## Computed formation energy and volume per atom of crystals of three elements

Each row holds one of 9 crystals of three elements. The columns give the formation energy and volume per atom, calculated with SevenNet-l3i5 in SevenNet.

| crystal | structure | formation energy (eV/atom) | volume per atom (Å³) |
|---|---|---|---|
| Si2GeSn5 | Cm | 0.1005 | 29.9 |
| Ga4Sb3As | P-43m | -0.1695 | 28.0 |
| CaMgGe | half-Heusler | -0.5042 | 26.2 |
| Co2NiPt12 | I4/m | -0.0728 | 14.9 |
| W3Si2Ge4 | Fmm2 | -0.0833 | 14.8 |
| YPO4 | I4_1/amd | -3.0254 | 12.3 |
| ScAlN2 | Cm | -1.4942 | 12.2 |
| Zr2RuN3 | P-3m1 | -0.9227 | 11.9 |
| Ge3SnO8 | Immm | -1.5761 | 10.5 |

Among these crystals, the formation energy is highest for Si2GeSn5 (0.1005 eV/atom). It is lowest for YPO4 (-3.0254 eV/atom). In most cases, the crystal with the higher formation energy also has the larger volume per atom. Some pairs break this pattern. Co2NiPt12 and Ga4Sb3As form an exception. The formation energy of Co2NiPt12 is -0.0728 eV/atom, against -0.1695 eV/atom for Ga4Sb3As. The volume per atom of Co2NiPt12 is 14.9 Å³, which is smaller than the 28.0 Å³ of Ga4Sb3As.